For 7 crystals of space group P-43m that contain sulfur, the table gives the density and lattice parameter a as calculated with PET-OMat-S+D3(BJ). The calculations were run in UPET. The mean atomic mass in the table is not a result of the calculations. It follows directly from the chemical formula.

| crystal | density (g/cm³) | mean atomic mass (u) | a (Å) |
|---|---|---|---|
| Cd4Se3S | 5.37 | 90 | 6.058 |
| Mg4Se3S | 3.05 | 46 | 5.842 |
| Zn4Se3S | 5.04 | 66 | 5.590 |
| Hg4Te3S | 7.72 | 152 | 6.398 |
| Cd4SeS3 | 4.98 | 78 | 5.928 |
| ZnCd3S4 | 4.66 | 66 | 5.739 |
| Hg4Se3S | 7.78 | 134 | 6.116 |

The lattice parameter a mostly follows the mean atomic mass, so that a higher mean atomic mass tends to come with a larger lattice parameter a. This does not hold for Zn4Se3S and Mg4Se3S. Although Zn4Se3S has the higher mean atomic mass of the two (66 u against 46 u), its lattice parameter a is smaller, at 5.590 Å against 5.842 Å. Looking at the lattice parameter a column, Hg4Te3S comes out on top with 6.398 Å and Zn4Se3S at the bottom with 5.590 Å.